The table lists the density of states near the Fermi level and change in volume per atom of 18 point defects in crystals that contain strontium, which we calculate with r2SCAN in the unnamed plane-wave code.

| crystal | crystal structure | defect | DOS within 0.4 eV of the Fermi level (states/eV per atom) | change in volume (%) |
|---|---|---|---|---|
| Sr2RuO4 | I4/mmm | P-doped, cell of 35 atoms | 0.58 | 3.431 |
| SrPd2As2 | P4/mmm | 8.33% In | 0.31 | 3.341 |
| BaSrSi4 | P-3m1 | In-doped, cell of 24 atoms | 0.28 | 2.447 |
| Sr3MnN3 | P6_3/m | B-doped, cell of 28 atoms | 0.32 | 2.362 |
| Sr2TiNbO6 | P4/mmm | Hf-doped, cell of 40 atoms | 0.22 | 2.003 |
| Sr2AlGa3Au4 | C222 | In-doped, cell of 30 atoms | 0.40 | 1.495 |
| SrPdAs | P6_3/mmc | Cd-doped, cell of 24 atoms | 0.42 | 1.371 |
| SrHfP2 | R-3m | Ba-doped, cell of 28 atoms | 0.12 | 1.306 |
| Sr2Cu6P5 | I4/mmm | As-doped, cell of 26 atoms | 0.20 | 1.306 |
| Sr2TiFeO6 | Fm-3m | Ba-doped, cell of 40 atoms | 0.16 | 0.997 |
| Sr2Ni2SiGe | Pmm2 | Al-doped, cell of 24 atoms | 0.76 | 0.734 |
| Sr2AlMoO6 | Fm-3m | Ta-doped, cell of 40 atoms | 0.20 | 0.670 |
| SrCa5 | C2/m | Ba-doped, cell of 36 atoms | 1.11 | 0.459 |
| Sr3NbAl2O9 | P-3m1 | 11.1% La | 0.31 | −0.019 |
| SrNb3O6 | R3m | Y-doped, cell of 70 atoms | 0.41 | −0.081 |
| SrCu4As2 | R-3m | 12.5% S | 0.21 | −0.618 |
| SrNi4O8 | R-3m | 6.25% Co | 0.44 | −0.734 |
| Sr2InPd2 | C2/c | Ag-doped, cell of 30 atoms | 0.44 | −0.741 |

The density of states near the Fermi level is highest for Ba-doped SrCa5, at 1.11 states/eV per atom, and lowest for Ba-doped SrHfP2, at 0.12 states/eV per atom. We find no clear connection between the change in volume per atom and the density of states near the Fermi level here.